**Lattice parameter c, mean nearest-neighbour distance and formation energy: results for crystals of space group I-42d that contain nitrogen**

For 7 crystals of space group I-42d that contain nitrogen, lattice parameter c, mean nearest-neighbour distance and formation energy were calculated with PET-OMAD-S+D3(BJ) using UPET 0.3.1. The results are listed below. The mean atomic mass column is derived from the formula and was not calculated.

| crystal | c (Å) | mean nearest-neighbour distance (Å) | mean atomic mass (u) | formation energy (eV/atom) |
|---|---|---|---|---|
| MgSnN2 | 9.4956 | 2.07 | 42.8 | -0.5374 |
| InAlN2 | 9.1578 | 1.95 | 42.5 | -0.7921 |
| MgGeN2 | 8.4645 | 1.91 | 31.2 | -0.7718 |
| MgSiN2 | 7.8713 | 1.83 | 20.1 | -1.3765 |
| Zr2SiN4 | 6.6037 | 1.83 | 38.1 | -1.5127 |
| Ge2SiN4 | 6.5517 | 1.77 | 32.8 | -0.5880 |
| Hf2SiN4 | 6.5080 | 1.83 | 63.0 | -1.5899 |

- MgSnN2 has the largest lattice parameter c, 9.4956 Å, and Hf2SiN4 the smallest, 6.5080 Å.
- Crystals with a larger mean nearest-neighbour distance mostly have a larger lattice parameter c as well.
- Compare Hf2SiN4 and Ge2SiN4: Hf2SiN4 has the larger mean nearest-neighbour distance (1.83 Å, 1.77 Å), yet its lattice parameter c of 6.5080 Å is smaller than that of Ge2SiN4, 6.5517 Å.
- Averaged over the 4 crystals that contain silicon, lattice parameter c is 6.8837 Å. Over the other crystals it is 9.0393 Å.